**Calculated minimum direct gap, ionisation energy and electron affinity for films that contain nitrogen**

Below are the minimum direct gap, ionisation energy and electron affinity of 10 films that contain nitrogen, all computed with HSE06 using VASP. Relaxation of the structures was done earlier with PBE, not with the method used here.

| crystal | crystal structure | film | minimum direct gap (eV) | ionisation energy (eV) | electron affinity (eV) |
|---|---|---|---|---|---|
| Ge3N4(0001) | P6_3/m | 6.2 Å | 2.163 | 7.009 | 4.85 |
| Sn3N4(0001) | P6_3/m | 6.9 Å | 1.204 | 6.565 | 5.36 |
| AlN(10-10) | wurtzite | 5.4 Å | 3.807 | 6.475 | 2.77 |
| In2PN(11-20) | P3m1 | 3.9 Å | 2.536 | 5.928 | 3.50 |
| InN(10-10) | wurtzite | 6.2 Å | 1.341 | 5.769 | 4.43 |
| B2PN(11-20) | P3m1 | 7.2 Å | 2.085 | 5.337 | 3.45 |
| GaN(001) | rock salt | 6.4 Å | 2.276 | 5.213 | 4.60 |
| ScAlGaN3(010) | Imm2 | 4.4 Å | 2.987 | 4.995 | 2.08 |
| ScAlN2(110) | P4/mmm | 4.3 Å | 2.042 | 4.188 | 2.15 |
| YScN2(110) | – | 10 Å, Y at the surface | 1.142 | 3.713 | 2.57 |

Of all entries, Sn3N4(0001) has the largest electron affinity (5.36 eV) and ScAlGaN3(010) the smallest electron affinity (2.08 eV). In most cases, a crystal with a larger electron affinity also has a higher ionisation energy. One exception is GaN(001) compared with AlN(10-10): a larger electron affinity (4.60 eV against 2.77 eV), but a lower ionisation energy (5.213 eV against 6.475 eV). Averaged over the 3 crystals that contain scandium, the electron affinity is 2.27 eV. For the others it is 4.14 eV.